### Crystals of space group P4/mbm compared by formation energy and maximum atomic spin moment

For 8 crystals of space group P4/mbm we calculated formation energy and maximum atomic spin moment with PBE, using VASP, and collected the results in the table. The mean atomic mass is fixed by the chemical formula rather than computed.

\begin{tabular}{lrrr}
\hline
crystal & formation energy (eV/atom) & mean atomic mass (u) & max. spin moment of an atom (μB) \\
\hline
SrMn4Zn2Cu5 & 0.15 & 63.0 & 3.4 \\
Nb2FeC2 & -0.01 & 53.1 & 1.9 \\
LaIn2Co9 & -0.02 & 74.9 & 1.5 \\
Zr2BeCo5C2 & -0.19 & 51.0 & 0.0 \\
Ti3Fe4RuC2 & -0.28 & 49.2 & 0.0 \\
Nb3Co4IrB2 & -0.29 & 72.8 & 0.0 \\
Mg2NiIr5B2 & -0.37 & 109.0 & 0.3 \\
Ta2CrB2 & -0.70 & 87.1 & 0.0 \\
\hline
\end{tabular}

The maximum atomic spin moment and the formation energy tend to rise together: a larger maximum atomic spin moment usually comes with a higher formation energy. The tendency does not hold for Mg2NiIr5B2 and Zr2BeCo5C2. The maximum atomic spin moment of Mg2NiIr5B2 is larger, at 0.3 μB against 0.0 μB, but its formation energy is lower: -0.37 eV/atom against -0.19 eV/atom. Averaged over the 3 crystals that contain boron, the maximum atomic spin moment is 0.1 μB, against 1.4 μB for the rest.